**Calculated maximum atomic spin moment, maximum gap near the Fermi level and substitution energy of carbon-doped crystals**

In the table, 11 carbon-doped crystals appear with their maximum atomic spin moment, maximum gap near the Fermi level and substitution energy. Each value was calculated with r2SCAN in the unnamed plane-wave code.

```
crystal     crystal structure                     defect  max. spin moment of an atom (μB)  max. gap near the Fermi level (eV)  substitution energy (eV)
Y2ScAlN4                 R-3m  C-doped, cell of 32 atoms                              0.43                                0.33                      3.59
YSc2In2N5                Imm2  C-doped, cell of 30 atoms                              0.48                                0.55                      3.70
Hf3Ge3N8                 Imm2  C-doped, cell of 28 atoms                              0.39                                0.60                      3.36
Na4HgP2                  R-3m  C-doped, cell of 28 atoms                              0.47                                0.64                      4.68
Sn3N4                    P31c  C-doped, cell of 28 atoms                              0.55                                0.72                      2.67
ScInN2                   P3m1  C-doped, cell of 36 atoms                              0.48                                0.79                      3.64
Al3GaIn2N6               P3m1  C-doped, cell of 36 atoms                              0.40                                0.85                      4.47
Si2GeN4                  Imma  C-doped, cell of 28 atoms                              0.33                                1.01                      3.83
Mg3N2                P6_3/mmc  C-doped, cell of 70 atoms                              0.51                                1.04                      4.57
Ge3N4                    P31c  C-doped, cell of 28 atoms                              0.47                                1.19                      2.67
ScGa2N3                P6_3mc  C-doped, cell of 48 atoms                              0.45                                1.23                      3.40
```

In this table, the maximum atomic spin moment and the substitution energy showed no clear relation to each other.

All defects were taken as neutral. Their energies referred to atoms exchanged with the pure elements.